In the following table I have gathered the band gaps of 8 crystals of space group P3m1 that contain oxygen, which were obtained from RPBE calculations carried out in SIESTA 5.4.2. For the structures, I used geometries that had been relaxed earlier with PBEsol. Unlike the other columns, the mean atomic mass was not calculated but taken from the formula of each crystal.

```
crystal   mean atomic mass (u)  band gap (eV)
TiSi3O8                   21.7            4.2
MgCo3O4                   33.1            0.0
CaZnO2                    34.4            2.6
MgCu3O4                   34.9            0.0
ZnCuO2                    40.2            0.0
ZnCdO2                    52.4            0.2
LaLuY2O6                  58.8            4.0
TaMoCO                    76.2            0.0
```

Comparing the mean atomic mass with the band gap, no clear relation between the two can be seen for these crystals. A useful comparison is between CaZnO2 and MgCu3O4: their mean atomic mass is very similar at 34.4 u and 34.9 u, while their band gap is clearly different at 2.6 eV and 0.0 eV.